### Calculated density of states near the Fermi level, Debye temperature and shear modulus of crystals of the CsCl type

Given below are density of states near the Fermi level, Debye temperature and shear modulus of 6 crystals of the CsCl type, as calculated with vdW-DF-C09 using SIESTA.

```
crystal  DOS within 0.2 eV of the Fermi level (states/eV per atom)  elastic Debye temperature (K)  shear modulus (GPa)
LaCu                                                          1.03                         158.61                 13.2
LaAg                                                          1.06                         148.61                 13.5
LaAu                                                          0.90                         144.41                 17.5
LaZn                                                          0.95                         236.54                 29.4
MgAg                                                          0.28                         312.34                 37.2
WMo                                                           0.51                         416.51                145.9
```

The Debye temperature ranges from 144.41 K for LaAu to 416.51 K for WMo. A higher shear modulus mostly goes with a higher Debye temperature here. The trend is not followed by LaAu and LaCu. The shear modulus of LaAu is higher (17.5 GPa, against 13.2 GPa for LaCu), while the Debye temperature of LaAu, at 144.41 K, is lower than the 158.61 K of LaCu. The Debye temperature decreases at each step down the group: LaCu 158.61 K, LaAg 148.61 K, LaAu 144.41 K.